Crystals that contain iron: longitudinal speed of sound, minimum optical phonon frequency and Poisson's ratio

For this exercise I calculated the longitudinal speed of sound, minimum optical phonon frequency and Poisson's ratio of 13 crystals that contain iron with MACE-MPA-0, running MACE, and collected the results in the table below. The mean atomic mass in the table is not a result of the calculations. It follows from the formula alone.

```
crystal             longitudinal speed of sound (km/s)  min. optical phonon at Γ (cm⁻¹)  Poisson's ratio  mean atomic mass (u)
In2Fe3Mo3 (R-3m)                                 4.422                            66.98             0.42                  85.6
CrFe3NiPt (Pm)                                   4.530                            60.57             0.37                  78.9
FeCo2Pt (Pmmm)                                   4.861                           103.09             0.33                  92.2
Fe2Ni3Pt3 (P-4m2)                                4.951                            90.04             0.32                 109.1
Fe5Ni4Pt3 (Pm)                                   5.000                            74.00             0.31                  91.6
Fe2Co3Pt (Cmmm)                                  5.025                           −33.37             0.39                  80.6
MnFe2Pd3 (Pmmm)                                  5.131                            83.19             0.31                  81.0
ZnFe6Ge (P2/m)                                   5.163                           −32.51             0.36                  59.1
MnFe2Ni6Pd3 (Pmm2)                               5.633                            91.33             0.29                  69.8
ZnFe3N (Pm-3m)                                   5.958                           109.69             0.29                  49.4
V2FeW (Heusler)                                  6.005                           199.50             0.36                  85.4
V2FeMo (Heusler)                                 7.027                           234.01             0.35                  63.4
FeCoB (Ima2)                                     7.459                           149.11             0.24                  41.9
```

The minimum optical phonon frequency ranges from −33.37 cm⁻¹ for Fe2Co3Pt up to 234.01 cm⁻¹ for V2FeMo. On the whole, longitudinal speed of sound rises with minimum optical phonon frequency in this table, though not in every case. Among the exceptions I count FeCo2Pt and ZnFe6Ge. Here the crystal with the higher minimum optical phonon frequency, FeCo2Pt (103.09 cm⁻¹ against −32.51 cm⁻¹), has the lower longitudinal speed of sound (4.861 km/s against 5.163 km/s).

Negative numbers in the phonon table are how imaginary frequencies are written, and an imaginary frequency tells us that the structure is not stable in this form.